I used the unnamed code with r2SCAN to calculate the effective electron mass and band gap of 12 crystals that contain thallium. The table collects the results. The mean atomic mass in the table is not a calculated result. It follows from the formula.

| crystal | structure | electron mass (mₑ) | mean atomic mass (u) | band gap (eV) |
|---|---|---|---|---|
| Tl2SiF6 | Fm-3m | 0.5 | 61.2 | 5.4 |
| Al2TlAgF8 | I4/mmm | 1.5 | 43.2 | 3.5 |
| CsTlSnCl6 | F-43m | 0.5 | 74.3 | 3.1 |
| CsTl3Sn2Cl12 | P-4m2 | 0.5 | 78.3 | 3.0 |
| Tl2SnCl6 | Fm-3m | 0.5 | 82.2 | 2.9 |
| LiTl2SbI6 | Fm-3m | 0.4 | 129.9 | 2.0 |
| ScZnTlO4 | R3m | 0.3 | 54.1 | 1.3 |
| CsTlCl3 | Fm-3m | 0.3 | 88.7 | 1.2 |
| ZnGaTlO4 | R3m | 0.2 | 57.6 | 0.9 |
| Tl2SeS | Ima2 | 0.3 | 129.9 | 0.6 |
| Tl2BiSbTe4 | C2/m | 0.1 | 156.2 | 0.5 |
| InTl3S4 | I422 | 0.3 | 107.0 | 0.4 |

Of the crystals listed, Tl2SiF6 has the largest band gap (5.4 eV) and InTl3S4 the smallest band gap (0.4 eV). As a rule, the effective electron mass and the band gap rise together in this table, though not in every case. The tendency does not hold for InTl3S4 and ZnGaTlO4. The effective electron mass of InTl3S4 is larger (0.3 mₑ against 0.2 mₑ), but its band gap (0.4 eV) is smaller than that of ZnGaTlO4 (0.9 eV).

These results say nothing about whether each crystal can be made. Some of the crystals have so far been described only on paper.